Crystals of space group Cmmm and their calculated Young's modulus, Poisson's ratio and Debye temperature

Let's start with the table. It holds the Young's modulus, Poisson's ratio and Debye temperature of 11 crystals of space group Cmmm, all computed with MACE-MPA-0 in MACE 0.3.16.

\begin{tabular}{lrrr}
\hline
crystal & Young's modulus (GPa) & Poisson's ratio & elastic Debye temperature (K) \\
\hline
AlW7 & 313 & 0.335 & 346.8 \\
ZrGe3O8 & 262 & 0.262 & 643.2 \\
ScTaO4 & 232 & 0.293 & 533.2 \\
WMoO6 & 230 & 0.253 & 566.5 \\
TaSO & 196 & 0.302 & 404.7 \\
Mn3CoIr2Ge6 & 184 & 0.278 & 370.1 \\
NaTa2O5 & 170 & 0.338 & 413.9 \\
CoCu2Pt & 167 & 0.334 & 321.5 \\
Fe5CuPt2 & 148 & 0.356 & 308.3 \\
Mn2AlGa2 & 101 & 0.334 & 333.4 \\
LaBi2 & 40 & 0.360 & 131.1 \\
\hline
\end{tabular}

- Of all the crystals here, AlW7 has the highest Young's modulus, at 313 GPa, and LaBi2 has the lowest, at 40 GPa.
- As a rough pattern, crystals with a higher Young's modulus also tend to have a higher Debye temperature, though not every pair follows it.
- AlW7 and WMoO6 go against the trend. AlW7 has the higher Young's modulus of the two (313 GPa versus 230 GPa), but its Debye temperature of 346.8 K is lower than the 566.5 K we get for WMoO6.